**Crystals of space group P-4m2: band gap, density and lattice parameter a**

For this exercise, 13 crystals of space group P-4m2 were calculated with revTPSS in VASP 6.6.1, and the table gives their band gap, density and lattice parameter a.

\begin{tabular}{lrrr}
\hline
crystal & band gap (eV) & density (g/cm³) & a (Å) \\
\hline
Hg2TeSe & 0.0 & 7.7 & 4.54 \\
In2SbP & 0.0 & 5.2 & 4.41 \\
GaAlSb2 & 0.5 & 4.9 & 4.36 \\
CdSnAs2 & 0.0 & 5.6 & 4.28 \\
AlBSb2 & 0.0 & 5.0 & 4.00 \\
Al2AsP & 1.2 & 3.1 & 3.95 \\
In2PN & 0.0 & 5.6 & 3.88 \\
ZrTiO4 & 2.5 & 5.3 & 3.51 \\
HfTiO4 & 2.4 & 7.7 & 3.49 \\
TaAlO4 & 3.1 & 7.6 & 3.40 \\
NbAlO4 & 2.3 & 5.2 & 3.39 \\
GaAlN2 & 2.7 & 4.7 & 3.15 \\
B2AsN & 0.0 & 4.8 & 2.99 \\
\hline
\end{tabular}

AlBSb2 and Al2AsP have nearly the same lattice parameter a (4.00 Å and 3.95 Å), but clearly different densities (5.0 g/cm³ and 3.1 g/cm³). Knowing the lattice parameter a of a crystal here tells us little about its density. A mean density of 4.5 g/cm³ is found for the 3 crystals that contain arsenic, and one of 5.9 g/cm³ for the rest.